A table of longitudinal speed of sound, mean nearest-neighbour distance and Poisson's ratio for crystals that contain tin

Here are the longitudinal speed of sound, mean nearest-neighbour distance and Poisson's ratio I calculated for 7 crystals that contain tin, using PET-MAD-S 1.6 as implemented in UPET.

| crystal | longitudinal speed of sound (km/s) | mean nearest-neighbour distance (Å) | Poisson's ratio |
|---|---|---|---|
| ZrTiSn2 (Pmn2_1) | 4.742 | 2.8218 | 0.2848 |
| Si6Ge3Sn7 (Pm) | 4.513 | 2.5320 | 0.2763 |
| Ge3Sn2C (Imm2) | 4.472 | 2.2329 | 0.2653 |
| SiGeSn2 (P-4m2) | 4.168 | 2.6264 | 0.3040 |
| NaLiSn4As4 (P2/m) | 3.403 | 2.7360 | 0.2838 |
| NaSn3 (Cu3Au type) | 3.206 | 3.3286 | 0.3196 |
| Sn2Te2SeS (Pm) | 2.528 | 2.7600 | 0.2959 |

The mean nearest-neighbour distance ranges from 2.2329 Å for Ge3Sn2C up to 3.3286 Å for NaSn3. The Poisson's ratio follows the mean nearest-neighbour distance fairly well, in the sense that crystals whose mean nearest-neighbour distance is larger mostly have a higher Poisson's ratio too. ZrTiSn2 and SiGeSn2 go against the trend. With a mean nearest-neighbour distance of 2.8218 Å, ZrTiSn2 lies above SiGeSn2 at 2.6264 Å, while its Poisson's ratio is lower, at 0.2848 against 0.3040.